The calculations cover 8 crystals that contain manganese. They were run with PBE in VASP 6.6.1. The table collects the resulting net spin moment per atom and volume per atom.

```
crystal	net moment per atom (μB)	volume per atom (Å³)
MnCo3 (Pmmm)	1.18	10.7
MnNiTe2 (P-3m1)	0.84	20.4
SrMn4As6 (P-1)	0.73	18.8
Mn6Mo6P7 (P-6)	0.67	13.2
YMn12B6 (R-3m)	0.60	10.3
RbMnSn4 (Pnma)	0.53	32.7
MnAl4Os (P4/mmm)	0.33	16.9
Hf8MnCo2Ni (C222)	0.00	18.1
```

The largest net spin moment per atom in the table is that of MnCo3. The smallest is that of Hf8MnCo2Ni. For these crystals, the volume per atom and the net spin moment per atom appear unrelated.